Calculated mean nearest-neighbour distance and transverse speed of sound for a set of crystals of two elements

The following table reports calculated values of the mean nearest-neighbour distance and transverse speed of sound for 7 crystals of two elements, obtained at the PET-OMat-S level in UPET.

```
crystal	structure	mean nearest-neighbour distance (Å)	transverse speed of sound (km/s)
ScH2	fluorite	2.07	4.095
Si9C	R3m	2.22	4.967
MnCo3	Pmmm	2.47	3.628
PtSn	NiAs type	2.76	1.763
InS	rock salt	2.85	1.841
Ag5Au4	I4/mmm	2.92	1.282
LaGa3	Cu3Au type	3.17	2.101
```

- On the whole, the transverse speed of sound and the mean nearest-neighbour distance move in opposite directions: where the transverse speed of sound is higher, the mean nearest-neighbour distance is usually smaller.
- One pair that goes against it is LaGa3 and PtSn. Although LaGa3 has the higher transverse speed of sound, 2.101 km/s compared with 1.763 km/s, its mean nearest-neighbour distance of 3.17 Å is larger than the 2.76 Å of PtSn.
- At one end of the range of transverse speeds of sound stands Si9C with 4.967 km/s, at the other Ag5Au4 with 1.282 km/s.